Bulk modulus, density and elastic constant C44 in crystals of space group P6_3/mmc

The following table contains the bulk modulus, density and elastic constant C44 of 9 crystals of space group P6_3/mmc. None of the values are measured. They were obtained from calculations with MACE-MPA-0 in MACE.

```
crystal  bulk modulus (GPa)  density (g/cm³)  C44 (GPa)
Li2MgPb               28.80             4.48       13.3
Al                    80.14             2.72       20.6
Ti2Zn                110.85             5.51       52.9
Ti2InB               125.93             5.76       61.5
CoIrGe               273.30            13.69       65.1
TiCrN2               224.39             5.84       83.4
TaMoN2               423.12            12.17      141.0
Nb2BAs               202.96             7.61      142.4
VMo3N4               377.79             8.44      172.4
```

Among the crystals in the table, CoIrGe has the highest density, at 13.69 g/cm³, and Al the lowest, at 2.72 g/cm³. Crystals with a higher bulk modulus tend to have a higher density as well, although the relation is not strict. Not every pair follows this rule. With 80.14 GPa against 28.80 GPa, Al has a higher bulk modulus than Li2MgPb, but its density is lower: 2.72 g/cm³ compared with 4.48 g/cm³.